Calculated mean nearest-neighbour distance and density of states near the Fermi level of films that contain nickel

We calculated the mean nearest-neighbour distance and density of states near the Fermi level of 13 films that contain nickel with WC, using SIESTA. The values are collected below.

\begin{tabular}{lrrrr}
\hline
crystal & crystal structure & film & mean nearest-neighbour distance (Å) & DOS within 0.2 eV of the Fermi level (states/eV per atom) \\
\hline
NiGe(100) & Pnma & 7.9 Å & 2.369 & 0.55 \\
CoNi2(0001) & P-3m1 & 12.0 Å & 2.425 & 1.26 \\
KNi2Se2(100) & I4/mmm & 5.8 Å & 2.480 & 1.27 \\
NiCu(110) & P4/mmm & 10.5 Å & 2.439 & 1.66 \\
Fe2Ni3Ru(110) & – & 10 Å, Ru at the surface & 2.451 & 1.13 \\
Al2CoNi(100) & P2\_1 & 13.7 Å & 2.382 & 0.68 \\
AlFe2Ni3(110) & – & 10 Å, Al at the surface & 2.464 & 0.72 \\
NiSi2P3(100) & Imm2 & 5.2 Å & 2.224 & 0.60 \\
NiCu3Pt(001) & – & 13 Å, Ni at the surface & 2.461 & 1.04 \\
ZnNi(110) & P4/mmm & 7.7 Å & 2.446 & 0.65 \\
MnFeNi(110) & – & 8 Å, Fe at the surface & 2.431 & 1.17 \\
NiRu(11-20) & R-3m & 7.9 Å & 2.466 & 1.84 \\
NiPtSi2(100) & Pmn2\_1 & 8.8 Å & 2.317 & 0.45 \\
\hline
\end{tabular}

The mean nearest-neighbour distance is largest for KNi2Se2(100) and smallest for NiSi2P3(100), with values of 2.480 Å and 2.224 Å. There is a general tendency for the mean nearest-neighbour distance to be larger in crystals where the density of states near the Fermi level is higher. Compare CoNi2(0001) and AlFe2Ni3(110): the density of states near the Fermi level of CoNi2(0001) is higher (1.26 states/eV per atom against 0.72 states/eV per atom), while its mean nearest-neighbour distance of 2.425 Å is smaller than the 2.464 Å of AlFe2Ni3(110).